# Crystals of space group R3m and their calculated longitudinal speed of sound and minimum optical phonon frequency

These 7 crystals of space group R3m are listed with their longitudinal speed of sound and minimum optical phonon frequency, which we calculated with PBE in SIESTA.

| crystal | longitudinal speed of sound (km/s) | min. optical phonon at Γ (cm⁻¹) |
|---|---|---|
| MgGeN2 | 7.16 | 149.0 |
| AlInP2 | 5.79 | 78.1 |
| ZnCuO2 | 5.57 | 78.2 |
| VNiF | 4.34 | 105.3 |
| Zn4CdSe4S | 4.07 | 23.3 |
| ZnCuSe2 | 3.86 | 49.5 |
| CdHgS2 | 3.57 | 33.5 |

Crystals with a higher longitudinal speed of sound tend to have a higher minimum optical phonon frequency as well, though not in every case. Compare AlInP2 and VNiF. The longitudinal speed of sound of AlInP2 is higher (5.79 km/s against 4.34 km/s), but its minimum optical phonon frequency is lower (78.1 cm⁻¹ against 105.3 cm⁻¹).